**Table of maximum gap near the Fermi level, maximum atomic spin moment and substitution energy for point defects in crystals that contain selenium**

The table lists the maximum gap near the Fermi level, maximum atomic spin moment and substitution energy of 15 point defects in crystals that contain selenium, calculated with r2SCAN in VASP 6.6.1.

```
crystal       crystal structure                             defect  max. gap near the Fermi level (eV)  max. spin moment of an atom (μB)  substitution energy (eV)
NaCrSe2                    R-3m         Ca-doped, cell of 28 atoms                                0.99                             3.298                     −1.02
Sn4Se3S5                    R3m         Nb-doped, cell of 24 atoms                                0.45                             0.594                     −0.95
VAg3Se3S                    R3m         Cl-doped, cell of 32 atoms                                0.57                             1.279                     −0.15
MgSe2                      Pa-3         Br-doped, cell of 24 atoms                                1.00                             0.451                      0.00
VCu3Se4                   P-43m         Zn-doped, cell of 32 atoms                                0.32                             0.717                      0.02
GaCuSe2                   I-42d         Nb-doped, cell of 40 atoms                                0.36                             1.377                      0.90
Ga2Se3                       Cc         Cd-doped, cell of 50 atoms                                1.44                             0.255                      0.98
VSe                        Cmcm         Fe-doped, cell of 32 atoms                                0.70                             3.331                      1.56
Ga3InSe4                      –  Hg-doped, sheet, cell of 32 atoms                                1.50                             0.088                      1.71
MgAlInSe4                   I-4         Ge-doped, cell of 56 atoms                                1.57                             0.167                      2.86
Mg2Cd3Se5                 I-4m2         Bi-doped, cell of 50 atoms                                0.97                             0.282                      2.97
BeSe                zinc blende         Au-doped, cell of 54 atoms                                2.47                             0.215                      3.31
Zn5Se2S3                  I-4m2         Bi-doped, cell of 50 atoms                                1.71                             0.308                      3.56
Mg4ZnHgSe2S4                 Cm         Bi-doped, cell of 24 atoms                                0.52                             0.340                      3.69
MgSe                   wurtzite         Ge-doped, cell of 48 atoms                                1.08                             0.582                      5.25
```

Looking at the maximum atomic spin moment column, the largest value belongs to Fe-doped VSe (3.331 μB) and the smallest to Hg-doped Ga3InSe4 (0.088 μB). On the whole, the maximum gap near the Fermi level is smaller where the maximum atomic spin moment is larger. Compare Ca-doped NaCrSe2 with Nb-doped Sn4Se3S5. The maximum atomic spin moment of Ca-doped NaCrSe2 is larger (3.298 μB against 0.594 μB), while its maximum gap near the Fermi level is larger (0.99 eV against 0.45 eV). A mean maximum atomic spin moment of 1.776 μB is found for the 3 crystals that contain vanadium, and one of 0.663 μB for the others.